# Table of elastic constant C44, transverse speed of sound and elastic constant C11 for crystals of three elements

Listed are 11 crystals of three elements with their elastic constant C44, transverse speed of sound and elastic constant C11, as calculated by MACE-MPA-0 in MACE.

```
crystal                    C44 (GPa)  transverse speed of sound (km/s)  C11 (GPa)
MgFeTe2 (P-4m2)                 18.5                              1.79       66.8
NaGdGa6 (P4/mmm)                25.9                              2.00       76.8
Th2AlH4 (I4/mcm)                59.4                              2.62      160.9
HfWN2 (P-3m1)                  120.9                              2.72      355.9
FePt2Mo (P4/mmm)               139.6                              2.82      444.7
CoCuRu (P3m1)                   76.5                              3.03      352.8
SrRuO3 (cubic perovskite)       63.7                              3.06      238.6
Y2InN3 (P-3m1)                  76.0                              3.65      284.9
Al7As3P4 (R3m)                  35.3                              3.69      152.2
NbMo2N3 (P-3m1)                165.3                              4.57      599.1
B2AsP (P-4m2)                  124.8                              4.64      300.9
```

The elastic constant C44 and the elastic constant C11 tend to rise together, with a higher elastic constant C44 usually accompanied by a higher elastic constant C11. One departure from this is found for B2AsP compared with HfWN2. The elastic constant C44 is higher for B2AsP (124.8 GPa against 120.9 GPa), but the elastic constant C11 is lower (300.9 GPa against 355.9 GPa). The 3 crystals that contain nitrogen have a mean elastic constant C11 of 413.3 GPa, the others one of 224.2 GPa.